**Electron affinity, ionisation energy and minimum direct gap of films with (100) faces**

With vdW-DF-cx in SIESTA 5.4.2, the electron affinity, ionisation energy and minimum direct gap were calculated for 13 films with (100) faces. The table collects the results. The geometries come from an earlier relaxation with PBE.

\begin{tabular}{lrrrrr}
\hline
crystal & crystal structure & film & electron affinity (eV) & ionisation energy (eV) & minimum direct gap (eV) \\
\hline
GeSnO4(100) & Cmmm & 6.5 Å & 7.053 & 8.1 & 1.00 \\
BaClF(100) & P4/nmm & 4.4 Å & 0.985 & 7.3 & 6.37 \\
ZrTiO4(100) & P-42\_1m & 9.5 Å & 4.389 & 7.3 & 2.87 \\
In4SeS5(100) & C2 & 19.5 Å & 5.479 & 5.9 & 0.44 \\
In3AsP2(100) & I-4m2 & 4.3 Å & 3.450 & 5.2 & 1.71 \\
HfO2(100) & P4\_2/nmc & 9.0 Å & 1.852 & 5.0 & 3.34 \\
Mg4ZnS5(100) & C2/m & 5.3 Å & 3.363 & 5.0 & 1.65 \\
AlGa2SbAs2(100) & I-4m2 & 4.2 Å & 3.747 & 4.9 & 1.15 \\
Al4InSb5(100) & Imm2 & 6.7 Å & 4.614 & 4.8 & 0.42 \\
Pb5Te4Se(100) & C2/m & 19.8 Å & 3.973 & 4.8 & 0.85 \\
In3SbAsP(100) & Imm2 & 6.6 Å & 4.355 & 4.6 & 0.65 \\
SiGe(100) & Pmma & 9.9 Å, H-capped & 3.436 & 4.6 & 1.23 \\
KMgSb(100) & P4/nmm & 19.4 Å & 2.251 & 3.4 & 1.13 \\
\hline
\end{tabular}

The largest electron affinity in the table belongs to GeSnO4(100), at 7.053 eV, and the smallest to BaClF(100), at 0.985 eV. Crystals with a larger minimum direct gap mostly have a smaller electron affinity, though not every pair follows this. For ZrTiO4(100) and KMgSb(100) the tendency is reversed: minimum direct gap 2.87 eV against 1.13 eV, electron affinity 4.389 eV against 2.251 eV, so ZrTiO4(100) has the larger minimum direct gap but the larger electron affinity.